For 19 crystals of space group R-3m, mean nearest-neighbour distance and density were computed at the rev-vdW-DF2 level using CP2K and are summarized in the table.

| crystal | mean nearest-neighbour distance (Å) | density (g/cm³) |
|---|---|---|
| CaSi2 | 2.636 | 2.4 |
| SrAs2C | 2.133 | 3.0 |
| NaScO2 | 2.208 | 3.5 |
| ScAlN2 | 2.122 | 4.2 |
| NaInBr4 | 2.808 | 4.3 |
| NbS2 | 2.487 | 4.4 |
| SiGe3 | 2.454 | 4.4 |
| LaCuO2 | 1.984 | 5.3 |
| ScGaN2 | 2.184 | 5.6 |
| YTlS2 | 2.866 | 5.7 |
| ScInN2 | 2.280 | 6.4 |
| NaAg4Sb2 | 2.922 | 7.2 |
| AlIn3N4 | 2.258 | 7.4 |
| Al2Cu5Rh | 2.488 | 7.7 |
| TaV2B6 | 1.936 | 7.7 |
| Zr2Hf2CN3 | 2.257 | 10.3 |
| TaVC2 | 2.144 | 10.6 |
| Hf2PN | 2.366 | 11.5 |
| ZrHf4N5 | 2.244 | 12.6 |

The data give no consistent trend linking mean nearest-neighbour distance to density. The mean nearest-neighbour distance ranges from 1.936 Å for TaV2B6 to 2.922 Å for NaAg4Sb2. For ScAlN2 2.122 Å, ScGaN2 2.184 Å, ScInN2 2.280 Å, where a single element is replaced by its heavier homologue, the mean nearest-neighbour distance rises at every step.